## Table of maximum atomic spin moment and density of states near the Fermi level for point defects in crystals that contain cobalt

Calculated values of maximum atomic spin moment and density of states near the Fermi level are given for 9 point defects in crystals that contain cobalt. All calculations were carried out in VASP at the rSCAN level. These calculations were performed on structures that had already been relaxed at the PBEsol level.

| crystal | crystal structure | defect | max. spin moment of an atom (μB) | DOS within 0.4 eV of the Fermi level (states/eV per atom) |
|---|---|---|---|---|
| Co4SiGe | Pmc2_1 | 12.5% Fe | 2.166 | 0.662 |
| Al2Co | CdI2 type | Al-on-Co antisite, cell of 27 atoms | 0.805 | 0.502 |
| CoRu2Sn | Heusler | Sn-on-Co antisite, cell of 32 atoms | 2.243 | 0.934 |
| CoS2 | Pa-3 | Cl-doped, cell of 24 atoms | 1.012 | 0.323 |
| TiCo2 | cubic Laves | Mo-doped, cell of 24 atoms | 1.382 | 1.044 |
| FeCo2Ni | P4/mmm | 25% Cu | 2.909 | 0.785 |
| CoCuPt | P3m1 | 25% Ru | 2.040 | 0.720 |
| MgCoO2 | R-3m | 25% Bi | 2.450 | 0.289 |
| Ti2MnCo | Heusler | W-doped, cell of 32 atoms | 0.992 | 0.467 |

Within this set of crystals, the maximum atomic spin moment cannot be inferred from the density of states near the Fermi level, since no clear connection between the two is present. Of all entries, Mo-doped TiCo2 has the highest density of states near the Fermi level, at 1.044 states/eV per atom, and MgCoO2 with 25% Bi the lowest, at 0.289 states/eV per atom.